# Calculated maximum shift of a host atom and defect formation energy for point defects in crystals that contain silicon

Maximum shift of a host atom and defect formation energy were calculated for 9 point defects in crystals that contain silicon with rev-vdW-DF2 in CP2K and are collected below.

| crystal | crystal structure | defect | max. shift of a host atom (Å) | defect formation energy (eV) |
|---|---|---|---|---|
| W4Si5Ge3 | Amm2 | Si-on-W antisite (next to 2 Ge and 8 Si), cell of 24 atoms | 0.210 | 4.2 |
| NbW2Si5Ge | Cm | Ge-on-W antisite (next to 2 Ge and 8 Si), cell of 27 atoms | 0.157 | 4.1 |
| Si5C | P3m1 | Si vacancy (site 5 of 5), cell of 23 atoms | 0.241 | 2.6 |
| PdPtSi2 | P2_1/m | Si vacancy (site 1 of 2), cell of 31 atoms | 0.161 | 1.0 |
| SiGeSn2 | P3m1 | Sn vacancy (next to 1 Ge and 3 Sn), cell of 31 atoms | 0.600 | 0.5 |
| Si5Ge2SnC4 | Cm | Ge vacancy (next to 4 Si), cell of 23 atoms | 0.788 | 0.2 |
| Sr2Si | Pnma | H interstitial, cell of 25 atoms | 0.397 | 0.2 |
| Si2Ge5C | P3m1 | C vacancy, cell of 31 atoms | 1.531 | -2.3 |
| Si3Sn3N8 | Pm | Si-on-Sn antisite (site 2 of 3), cell of 28 atoms | 0.405 | -4.1 |

Where the defect formation energy is higher, the maximum shift of a host atom is mostly smaller. The Ge vacancy in Si5Ge2SnC4 vs the Si-on-Sn antisite in Si3Sn3N8: the defect formation energy of the Ge vacancy in Si5Ge2SnC4 is higher (0.2 eV vs -4.1 eV), its maximum shift of a host atom larger (0.788 Å vs 0.405 Å). Contrary to the trend.

The Si-on-W antisite in W4Si5Ge3 has the highest defect formation energy in the table, 4.2 eV. The Si-on-Sn antisite in Si3Sn3N8 has the lowest, -4.1 eV. The 3 crystals that contain tin average -1.1 eV in defect formation energy. The others average 1.6 eV.

Defect energies: neutral defects, atoms exchanged with the pure elements.